We calculated the formation energy and density of states near the Fermi level for 15 crystals that contain silver with PBEsol in VASP, and the results are listed below. Unlike the other columns, the mean atomic mass is not calculated from the crystal structure but from the formula alone.

| crystal | mean atomic mass (u) | formation energy (eV/atom) | DOS within 0.2 eV of the Fermi level (states/eV per atom) |
|---|---|---|---|
| AgPt3 (Cmmm) | 173.28 | −0.012 | 0.883 |
| Ag4Se3 (R-3m) | 95.48 | 0.020 | 0.617 |
| Zr3Zn2Ag3 (Pmm2) | 91.01 | −0.025 | 0.561 |
| Al6Ag (C2/m) | 38.54 | −0.001 | 0.374 |
| Al5NiAg2 (Pmm2) | 51.17 | −0.110 | 0.359 |
| NiCu4Ag2 (I4mm) | 75.52 | 0.057 | 0.357 |
| Ag3AuBi3Sb (Pmm2) | 158.66 | 0.069 | 0.353 |
| AgPd2Sn (R3m) | 109.86 | −0.354 | 0.347 |
| Ag4AsH (R-3m) | 84.57 | 0.261 | 0.343 |
| InAg2Sn (P2_1/m) | 112.32 | 0.010 | 0.334 |
| Al4CoNiAg2 (I4mm) | 55.16 | −0.268 | 0.327 |
| Ag2AuSn (Pm) | 132.85 | −0.080 | 0.287 |
| AgHg2F3 (P-3m1) | 94.34 | −0.896 | 0.269 |
| La2Al6AgAu (P4mm) | 74.46 | −0.561 | 0.254 |
| NaAgB2Te4 (I422) | 82.86 | 0.105 | 0.092 |

Knowing the formation energy of a crystal here does not tell you much about its density of states near the Fermi level. The highest density of states near the Fermi level belongs to AgPt3 (0.883 states/eV per atom), and the lowest to NaAgB2Te4 (0.092 states/eV per atom).